Notes on point defects in crystals that contain nitrogen: gap between filled and empty levels and maximum atomic spin moment

Here are 11 point defects in crystals that contain nitrogen. For each one we give the gap between filled and empty levels and maximum atomic spin moment, calculated with HSE03 in VASP. The geometry of each crystal was relaxed earlier, using r2SCAN.

| crystal | crystal structure | defect | gap between filled and empty levels (eV) | max. spin moment of an atom (μB) |
|---|---|---|---|---|
| LiSi2N3 | Cmc2_1 | H interstitial, cell of 37 atoms | 1.71 | 0.06 |
| YN | P6_3/mmc | Si-doped, cell of 48 atoms | 0.82 | 0.21 |
| Si3Ge3N8 | Pm | Sb-doped, cell of 28 atoms | 0.71 | 0.22 |
| Al5InN6 | Cm | Al vacancy (site 1 of 5), cell of 35 atoms | 0.55 | 0.49 |
| AlIn2N3 | Cm | In vacancy (site 3 of 4), cell of 35 atoms | 0.45 | 0.50 |
| Mg2AlIN2 | I-4m2 | N vacancy, cell of 29 atoms | 0.19 | 0.10 |
| CaLiN | Pnma | Ca vacancy, cell of 23 atoms | 0.16 | 0.49 |
| Si3N4 | I-43d | B-doped, cell of 28 atoms | 0.00 | 0.09 |
| Sc2AlInN4 | Pmm2 | In vacancy, cell of 31 atoms | 0.00 | 0.35 |
| Hf3N4 | I-43d | N interstitial, cell of 29 atoms | 0.00 | 0.27 |
| Sc2InN3 | P-3m1 | In vacancy, cell of 47 atoms | 0.00 | 0.12 |

There is no clear link between the gap between filled and empty levels and the maximum atomic spin moment here. The mean gap between filled and empty levels is 0.81 eV for the 3 crystals that contain silicon. It is 0.27 eV for all the others.